Below you will find 8 crystals with the bcc structure. Their elastic constant C44, elastic constant C11 and lattice parameter a were calculated with SevenNet-0, and SevenNet 0.13.0 was the program used.

| crystal | C44 (GPa) | C11 (GPa) | a (Å) |
|---|---|---|---|
| Sc | 12.4 | 39 | 3.6756 |
| Ag | 36.1 | 82 | 3.3082 |
| Mn | 81.9 | 209 | 2.8043 |
| Na | 4.6 | 8 | 4.2048 |
| Mg | 16.0 | 31 | 3.5722 |
| Li | 9.6 | 20 | 3.4282 |
| Bi | 9.8 | 51 | 3.9913 |
| Au | 22.1 | 114 | 3.3183 |

Next, compare elastic constant C11 and elastic constant C44. In this table, a higher elastic constant C11 usually goes along with a higher elastic constant C44. Exceptions do occur, such as Bi compared with Mg. With 51 GPa against 31 GPa, Bi has the higher elastic constant C11, but its elastic constant C44 (9.8 GPa) is lower than that of Mg (16.0 GPa). The highest elastic constant C11 belongs to Mn, at 209 GPa. At the other end sits Na, whose elastic constant C11 of 8 GPa is the lowest in the table.